The density and volume per atom of crystals that contain nitrogen

This section collects the density and volume per atom of 12 crystals that contain nitrogen. Every value was obtained from WC calculations carried out in SIESTA.

| crystal | structure | density (g/cm³) | volume per atom (Å³) |
|---|---|---|---|
| Si3N4 | I-43d | 3.429 | 9.706 |
| Ge2SiN4 | I-42d | 4.997 | 10.888 |
| ZrMoN2 | P-3m1 | 8.150 | 10.961 |
| Hf2MoN3 | P-3m1 | 12.476 | 10.979 |
| MgSiN2 | P3m1 | 3.028 | 11.023 |
| ZnGeN2 | Pna2_1 | 6.010 | 11.468 |
| Zn3MoN4 | Pmn2_1 | 5.958 | 12.129 |
| ScGaN2 | P-4m2 | 4.571 | 12.960 |
| NaNO2 | Imm2 | 2.114 | 13.549 |
| Ti4Sn2CN | P-3m1 | 6.493 | 14.541 |
| LaYN2 | R-3m | 6.508 | 16.319 |
| AlGa2As2N | P3m1 | 4.878 | 18.738 |

Comparing the volume per atom with the density across the table reveals no clear trend. To obtain the density in g/cm³, one divides the mean atomic mass in u by the volume per atom in Å³ and multiplies the result by 1.6605.